**Values of formation energy and band gap for crystals of space group I4_1/amd that contain oxygen**

The table lists formation energy and band gap for 7 crystals of space group I4_1/amd that contain oxygen. All values were calculated with r2SCAN+rVV10 in the unnamed plane-wave code.

```json
[
  {"crystal": "YPO4", "formation energy (eV/atom)": -3.3618, "band gap (eV)": 6.6},
  {"crystal": "HfSiO4", "formation energy (eV/atom)": -3.5097, "band gap (eV)": 6.0},
  {"crystal": "LuVO4", "formation energy (eV/atom)": -3.2948, "band gap (eV)": 3.3},
  {"crystal": "CaCrO4", "formation energy (eV/atom)": -2.5644, "band gap (eV)": 2.6},
  {"crystal": "TiO2", "formation energy (eV/atom)": -3.3790, "band gap (eV)": 2.5},
  {"crystal": "SrCu2O2", "formation energy (eV/atom)": -1.5514, "band gap (eV)": 2.0},
  {"crystal": "NiO2", "formation energy (eV/atom)": -0.6865, "band gap (eV)": 0.0}
]
```

In general, the higher the formation energy, the smaller the band gap. LuVO4 and TiO2 go against this. The formation energy of LuVO4 is higher, −3.2948 eV/atom against −3.3790 eV/atom. Yet its band gap is larger, 3.3 eV against 2.5 eV.

YPO4 and TiO2 have nearly the same formation energy, −3.3618 eV/atom and −3.3790 eV/atom. Their band gap differs clearly, 6.6 eV against 2.5 eV. The formation energy ranges from −3.5097 eV/atom for HfSiO4 to −0.6865 eV/atom for NiO2.